Below are effective hole mass and band gap of 7 crystals that contain calcium. None of the values is measured. They were computed in Quantum ESPRESSO with TPSS. The structures were relaxed beforehand with r2SCAN. Mean atomic mass is derived from the formula. It is not an output of the calculations.

| crystal | hole mass (mₑ) | band gap (eV) | mean atomic mass (u) |
|---|---|---|---|
| CaAl2C2 (P-3m1) | 0.479 | 0.83 | 23.61 |
| CaS2 (I4/mmm) | 0.774 | 1.42 | 34.73 |
| CaCN2 (R-3m) | 0.875 | 3.99 | 20.03 |
| CsCaBr3 (cubic perovskite) | 1.385 | 4.80 | 82.54 |
| NaCaBr3 (cubic perovskite) | 1.433 | 3.47 | 60.56 |
| Ba2CaB2O6 (R-3m) | 1.576 | 4.60 | 39.30 |
| Ca4IBr7 (Cm) | 1.637 | 4.28 | 70.55 |

The effective hole mass spans from 0.479 mₑ for CaAl2C2 to 1.637 mₑ for Ca4IBr7. Sorting by effective hole mass roughly sorts by band gap too. The crystals with a larger effective hole mass mostly show a larger band gap. Ca4IBr7 and CsCaBr3 form an exception. Ca4IBr7 has a larger effective hole mass (1.637 mₑ against 1.385 mₑ). Its band gap is smaller all the same (4.28 eV against 4.80 eV). Mean effective hole mass: 1.485 mₑ for the 3 crystals that contain bromine, 0.926 mₑ for all others.